We calculated the change in volume per atom and distance to the site's neighbours of 18 point defects in crystals that contain indium using LDA as implemented in VASP, and the results are collected in the following table.

```
crystal      crystal structure                                                             defect  change in volume (%)  mean distance to neighbours (Å)
Al5InN6                   P3m1                                                            5.56% C                 0.473                            2.038
GaInTeSe                   R3m                    25% I, −1.5% biaxial strain in the (0001) plane                −0.032                            2.814
InAs               zinc blende                                         Sb-doped, cell of 32 atoms                 1.365                            2.751
Al2Ga2InAs5                R3m                                                           16.7% Si                 0.149                            2.407
Ga2InSb3                 I-4m2                                         Al-doped, cell of 30 atoms                −1.087                            2.650
ScGaIn4N6                 P3m1                                         Ge-doped, cell of 36 atoms                −1.578                            1.885
In                      I4/mmm                                         Ge-doped, cell of 27 atoms                −1.234                            3.204
In3SbP2                   P3m1                                         Te-doped, cell of 24 atoms                 3.502                            2.870
InAg6Sn                 P4/mmm  As-doped, +3% biaxial strain in the (001) plane, cell of 32 atoms                −0.736                            2.902
ScAlInN3                  P3m1                                         Zr-doped, cell of 24 atoms                −0.353                            2.229
AlIn3N4                   P3m1                                          O-doped, cell of 32 atoms                 0.659                            2.169
InAlSb2                    R3m                                         Pb-doped, cell of 28 atoms                 2.478                            2.950
AlInSbN                    R3m                                                           14.3% Se                 5.410                            2.405
GaIn3N4                     Pm                                                           6.25% Si                 3.691                            2.421
Al2InN3                 Cmc2_1                                         Si-doped, cell of 24 atoms                −0.185                            1.794
AlInSbP                     Pm                                                           12.5% Ge                −1.584                            2.489
InN                   wurtzite                                                           12.5% Si                 7.587                            2.431
Al4InSbAs4                Imm2                                         Si-doped, cell of 30 atoms                −0.244                            2.507
```

The distance to the site's neighbours ranges from 1.794 Å for Si-doped Al2InN3 to 3.204 Å for Ge-doped In. Comparing the distance to the site's neighbours with the change in volume per atom, we find no clear trend in this table.